The table lists 17 point defects in crystals that contain titanium. For each one it gives the density of states near the Fermi level, distance to the site's neighbours and change in volume per atom. All values were calculated with r2SCAN in VASP 6.6.1.

| crystal | crystal structure | defect | DOS within 0.4 eV of the Fermi level (states/eV per atom) | mean distance to neighbours (Å) | change in volume (%) |
|---|---|---|---|---|---|
| Hf3TiC4 | Pm-3m | Si-doped, cell of 32 atoms | 0.141 | 2.45 | 3.004 |
| ZrTiC2 | R-3m | Hf-doped, cell of 28 atoms | 0.144 | 2.29 | -0.383 |
| Sc3TiN4 | Pm-3m | 16.7% Cd | 0.169 | 2.33 | 3.790 |
| Hf2TiC3 | P-3m1 | Mo-doped, cell of 24 atoms | 0.211 | 2.21 | -0.322 |
| ZrTiCN | R3m | 12.5% B | 0.274 | 2.22 | 1.062 |
| TiTa3Al2C2 | P3m1 | B-doped, cell of 32 atoms | 0.307 | 2.20 | 0.589 |
| Ti2CN | R-3m | S-doped, cell of 28 atoms | 0.329 | 2.33 | 4.090 |
| Ti3Mo5N8 | Pmm2 | 6.25% H | 0.344 | 2.22 | 0.155 |
| HfTiCN | Pm | 25% Cl | 0.354 | 2.41 | 5.735 |
| TiMo3N4 | P-6m2 | 6.25% S | 0.365 | 2.33 | 3.198 |
| Ti3NbN4 | Cmmm | 6.25% C | 0.412 | 2.12 | 0.385 |
| Zr2HfTiN2 | Amm2 | O-doped, cell of 24 atoms | 0.465 | 2.22 | -0.028 |
| TiMoCN | P3m1 | B-doped, cell of 32 atoms | 0.489 | 2.22 | 0.716 |
| Ti3WSi4 | Pmm2 | Sc-doped, cell of 32 atoms | 0.520 | 2.84 | 1.286 |
| TiCr2 | cubic Laves | Nb-doped, cell of 24 atoms | 0.586 | 2.87 | 0.498 |
| TiNbN2 | P3m1 | 25% C | 0.621 | 2.03 | 2.518 |
| Ti2CuSb3 | P-4m2 | Sn-doped, cell of 24 atoms | 0.685 | 2.91 | 0.260 |

At the top for density of states near the Fermi level stands Sn-doped Ti2CuSb3, with 0.685 states/eV per atom. At the bottom stands Si-doped Hf3TiC4, with 0.141 states/eV per atom. In this set, the density of states near the Fermi level does not track the distance to the site's neighbours. The two seem unrelated. The 8 crystals that contain carbon have a mean density of states near the Fermi level of 0.281 states/eV per atom. The others average 0.463 states/eV per atom. Mo-doped Hf2TiC3 and O-doped Zr2HfTiN2 nearly match in distance to the site's neighbours (2.21 Å and 2.22 Å). Their density of states near the Fermi level values, 0.211 states/eV per atom and 0.465 states/eV per atom, are far apart.